Crystals of three elements: mean nearest-neighbour distance, minimum direct gap, effective electron mass and formation energy

For 6 crystals of three elements, the mean nearest-neighbour distance, minimum direct gap, effective electron mass and formation energy were calculated with rev-vdW-DF2 using VASP, and the results are collected in the table below.

<table>
<tr><th>crystal</th><th>structure</th><th>mean nearest-neighbour distance (Å)</th><th>minimum direct gap (eV)</th><th>electron mass (mₑ)</th><th>formation energy (eV/atom)</th></tr>
<tr><td>AlB7As8</td><td>Pmm2</td><td>1.9917</td><td>0.502</td><td>0.317</td><td>0.51</td></tr>
<tr><td>ZnCd2F6</td><td>Immm</td><td>2.2308</td><td>3.068</td><td>0.374</td><td>−2.26</td></tr>
<tr><td>Sr2MgS3</td><td>P-3m1</td><td>2.8383</td><td>3.047</td><td>0.430</td><td>−2.04</td></tr>
<tr><td>Sn3SO6</td><td>Cmcm</td><td>1.8564</td><td>2.559</td><td>0.753</td><td>−1.46</td></tr>
<tr><td>ScB7N8</td><td>Cmm2</td><td>1.4866</td><td>2.280</td><td>0.798</td><td>−1.02</td></tr>
<tr><td>ZrSnCl6</td><td>P-31m</td><td>2.5329</td><td>2.445</td><td>2.258</td><td>−1.62</td></tr>
</table>

As the formation energy becomes higher, the mean nearest-neighbour distance mostly becomes smaller, with some exceptions. The trend does not hold everywhere. Compare AlB7As8 and Sn3SO6, with a formation energy of 0.51 eV/atom and −1.46 eV/atom respectively. Although AlB7As8 has the higher formation energy, its mean nearest-neighbour distance of 1.9917 Å is larger than the 1.8564 Å found for Sn3SO6. The mean nearest-neighbour distance ranges from 1.4866 Å for ScB7N8 to 2.8383 Å for Sr2MgS3.